Calculated maximum atomic spin moment, degree of spin polarisation near the Fermi level and density of states near the Fermi level of crystals that contain iron

Using FLEUR at the WC level, I obtained the maximum atomic spin moment, degree of spin polarisation near the Fermi level and density of states near the Fermi level for 9 crystals that contain iron, as tabulated below. The structures used here had been relaxed beforehand with LDA, a different method. Unlike the other columns, the mean atomic mass requires no calculation and is derived from the formula alone.

```
crystal,max. spin moment of an atom (μB),mean atomic mass (u),degree of spin polarisation (%),DOS within 0.2 eV of the Fermi level (states/eV per atom)
HfTa2Fe (P4/mmm),0.80,149.06,0,0.83
Fe3NiB2 (Fmm2),1.78,41.31,17,0.88
Fe3RhN (Pm-3m),2.03,56.89,4,1.22
Fe7Co (Im-3m),2.27,56.23,32,0.89
Fe2Ni (I4/mmm),2.29,56.79,15,0.84
Fe3Pt (R-3m),2.66,90.65,39,0.77
FeRh (Cmmm),2.72,79.38,18,1.33
Fe3Ni3Pt2 (P4mm),2.79,91.72,34,0.94
BaFeO3 (cubic perovskite),2.80,48.23,26,0.23
```

As a rule, though not without exceptions, the crystals with a higher degree of spin polarisation near the Fermi level are also those whose maximum atomic spin moment is larger. An exception: Fe3Pt has a higher degree of spin polarisation near the Fermi level than BaFeO3 (39 % against 26 %), yet its maximum atomic spin moment of 2.66 μB is smaller than the 2.80 μB of BaFeO3. I find the largest maximum atomic spin moment for BaFeO3 and the smallest for HfTa2Fe, at 2.80 μB and 0.80 μB respectively.